Computed Sommerfeld coefficient and maximum lasting d-shell moment for crystals that contain ruthenium

For 16 crystals that contain ruthenium, the table gives the Sommerfeld coefficient and maximum lasting d-shell moment as calculated with PBEsol+DMFT in w2dynamics. The structures had been relaxed with r2SCAN before these calculations. DMFT describes the paramagnet at 600 K. The mean atomic mass follows from the formula and is not a calculated result.

```
crystal                    mean atomic mass (u)  Sommerfeld coefficient γ (mJ/(K²·mol of atoms))  max. lasting moment of a d shell (μB)
BaRuO3 (cubic perovskite)                  57.3                                             7.47                                  1.091
K2HfRuO6 (Fm-3m)                           45.4                                             3.33                                  1.137
Nb2Ru (I4/mmm)                             95.6                                             2.74                                  0.134
Rh2Ru (Immm)                              102.3                                             2.59                                  0.155
Ba2TiRuO6 (P4/mmm)                         52.0                                             2.33                                  0.996
IrRu (WC type)                            146.6                                             2.32                                  0.109
Ba3CaRu2Se9 (P-3m1)                        91.0                                             2.15                                  0.228
IrRuO4 (Cmmm)                              59.5                                             1.82                                  0.356
IrRuO4 (I4_1md)                            59.5                                             1.74                                  0.344
Al8FeRuOs2 (Pm)                            62.8                                             1.66                                  0.672
Al2Ru (Pnma)                               51.7                                             1.26                                  0.088
Al8Pt5Ru3 (Pm-3m)                          93.4                                             1.12                                  0.151
Ta3Ru (P4/mmm)                            161.0                                             0.94                                  0.057
BaRu2As2 (I4/mmm)                          97.9                                             0.93                                  0.000
Al2CuRu (P4/mmm)                           54.6                                             0.82                                  0.048
HfRu2Si2 (I4/mmm)                          87.4                                             0.75                                  0.000
```

BaRuO3 has the largest Sommerfeld coefficient in the table (7.47 mJ/(K²·mol of atoms)), and HfRu2Si2 has the smallest Sommerfeld coefficient (0.75 mJ/(K²·mol of atoms)). As a tendency, a larger Sommerfeld coefficient is found together with a larger maximum lasting d-shell moment.

Against this tendency, Al8FeRuOs2 has a larger maximum lasting d-shell moment than Nb2Ru (0.672 μB and 0.134 μB) and still a smaller Sommerfeld coefficient (1.66 mJ/(K²·mol of atoms) and 2.74 mJ/(K²·mol of atoms)). Crystals that contain oxygen (5 in the table) average 3.34 mJ/(K²·mol of atoms) in Sommerfeld coefficient, the others 1.57 mJ/(K²·mol of atoms).